**Calculation results for films that contain copper, work function, surface energy, mean nearest-neighbour distance and density of states near the Fermi level**

The table lists the work function, surface energy, mean nearest-neighbour distance and density of states near the Fermi level of 8 films that contain copper. All values were calculated with LDA in VASP.

| crystal | crystal structure | film | work function (eV) | surface energy (J/m²) | mean nearest-neighbour distance (Å) | DOS within 0.2 eV of the Fermi level (states/eV per atom) |
|---|---|---|---|---|---|---|
| NiCu(001) | C2/m | 4.2 Å | 5.0 | 2.4 | 2.3864 | 1.4 |
| CuO(10-10) | wurtzite | 10.8 Å | 6.0 | 0.7 | 1.8567 | 1.0 |
| Cu2IN(100) | I-4m2 | 3.5 Å | 5.3 | 0.6 | 1.9265 | 0.9 |
| Cu3PdAs2(001) | P-4m2 | 11.8 Å | 4.9 | 1.0 | 2.5086 | 0.5 |
| LiCu2Sn(10-10) | P6_3/mmc | 7.3 Å | 5.0 | 1.7 | 2.4301 | 0.4 |
| SrCuAgSi(11-20) | R3m | 4.2 Å | 3.8 | 1.0 | 2.5418 | 0.4 |
| Al2CuAg(110) | P4mm | 8.0 Å | 4.6 | 1.3 | 2.5894 | 0.4 |
| Be3Cu(001) | C2/m | 12.8 Å | 4.7 | 2.4 | 2.1664 | 0.2 |

NiCu(001) has the highest density of states near the Fermi level in the table, at 1.4 states/eV per atom. Be3Cu(001) has the lowest, at 0.2 states/eV per atom. The work function tends to follow the density of states near the Fermi level. It is mostly larger where the density of states near the Fermi level is higher. SrCuAgSi(11-20) is an exception. Its density of states near the Fermi level is higher than that of Be3Cu(001), 0.4 states/eV per atom against 0.2 states/eV per atom. Yet its work function is smaller, 3.8 eV against 4.7 eV.